Calculations with r2SCAN+D4, performed in the unnamed code, provide the minimum direct gap, effective hole mass and effective electron mass of the 7 crystals of three elements gathered in the following table. The structures used here had previously been relaxed with r2SCAN. Unlike the other columns, the mean atomic mass is fixed by the formula and needs no calculation.

\begin{tabular}{lrrrrr}
\hline
crystal & structure & minimum direct gap (eV) & mean atomic mass (u) & hole mass (mₑ) & electron mass (mₑ) \\
\hline
Ga5As4P & Cm & 1.21 & 68 & 0.14 & 0.07 \\
Cd2SeS & R3m & 1.18 & 84 & 0.31 & 0.12 \\
GaInS3 & C2/m & 0.71 & 56 & 0.32 & 0.12 \\
BeCd2Se3 & Cc & 1.78 & 78 & 0.42 & 0.15 \\
BiBrO & Pnma & 3.31 & 102 & 1.12 & 0.59 \\
MgZnO2 & P3m1 & 3.00 & 30 & 1.28 & 0.32 \\
Mg5Zn2O7 & C2/m & 4.48 & 26 & 2.09 & 0.34 \\
\hline
\end{tabular}

In terms of minimum direct gap, the table spans from GaInS3, at 0.71 eV, up to Mg5Zn2O7, at 4.48 eV. On the whole, the effective electron mass is larger where the minimum direct gap is larger, although the trend is not strict. Not every pair follows this pattern. Although Ga5As4P has a larger minimum direct gap than GaInS3, 1.21 eV versus 0.71 eV, its effective electron mass of 0.07 mₑ is smaller than that of GaInS3, which is 0.12 mₑ. The 3 crystals that contain oxygen have a mean minimum direct gap of 3.60 eV, compared with 1.22 eV for the rest.